The formation energy, density and lattice parameter a of 14 crystals of space group P-4m2 that contain selenium were obtained from PET-OMAD-S calculations performed with UPET 0.3.1 and are collected in the table.

| crystal | formation energy (eV/atom) | density (g/cm³) | a (Å) |
|---|---|---|---|
| ZnCdSe2 | -0.6072 | 5.547 | 4.12 |
| CuAsSe2 | 0.0201 | 5.528 | 4.41 |
| CdPbSe2 | -0.3918 | 5.976 | 4.51 |
| In3AuAs2Se2 | -0.2174 | 6.362 | 4.30 |
| ZrHfSe4 | -1.0499 | 6.984 | 4.57 |
| Be4Te3Se | -0.4410 | 4.978 | 3.89 |
| Hg4Te3Se | -0.1451 | 7.917 | 4.55 |
| In3CuAs2Se2 | -0.2946 | 5.683 | 4.23 |
| HgCdSe2 | -0.3789 | 6.869 | 4.32 |
| Zn6SeS5 | -0.7988 | 4.432 | 3.82 |
| In3CuSb2Se2 | -0.2018 | 5.797 | 4.43 |
| Zn2SeS | -0.7426 | 4.840 | 3.89 |
| Hg2SeS | -0.1905 | 7.865 | 4.24 |
| Cd2SeS | -0.5942 | 5.285 | 4.21 |

A tendency is observed for the lattice parameter a to be larger where the density is higher. A departure from this tendency is seen for Hg2SeS and CdPbSe2. Although the density of Hg2SeS (7.865 g/cm³) is higher than that of CdPbSe2 (5.976 g/cm³), its lattice parameter a is smaller, at 4.24 Å against 4.51 Å. Descending one group in the series Zn2SeS 3.89 Å, Cd2SeS 4.21 Å, Hg2SeS 4.24 Å, with all other elements unchanged, leads to a higher lattice parameter a at each step.